Mean nearest-neighbour distance and density of selected crystals of space group P6_3/mmc that contain nickel

For 10 crystals of space group P6_3/mmc that contain nickel I calculated mean nearest-neighbour distance and density with EAM. The runs were done in LAMMPS 22 Jul 2025, and the results are in the table.

| crystal | mean nearest-neighbour distance (Å) | density (g/cm³) |
|---|---|---|
| TaNi3 | 2.5255 | 12.47 |
| Ni2Pd | 2.4580 | 9.63 |
| ZrNi3 | 2.5356 | 8.66 |
| NiAu3 | 2.7650 | 17.27 |
| TiNi3 | 2.5564 | 7.58 |
| Ni | 2.4821 | 8.99 |
| Ni2Mo | 2.4938 | 9.24 |
| NiCu3 | 2.5245 | 8.78 |
| NiPd3 | 2.6744 | 11.14 |
| CoNi3 | 2.4877 | 8.86 |

Sorted by mean nearest-neighbour distance, the density values are scattered without a clear pattern. Of all entries, NiAu3 has the largest mean nearest-neighbour distance, at 2.7650 Å. Ni2Pd has the smallest, at 2.4580 Å.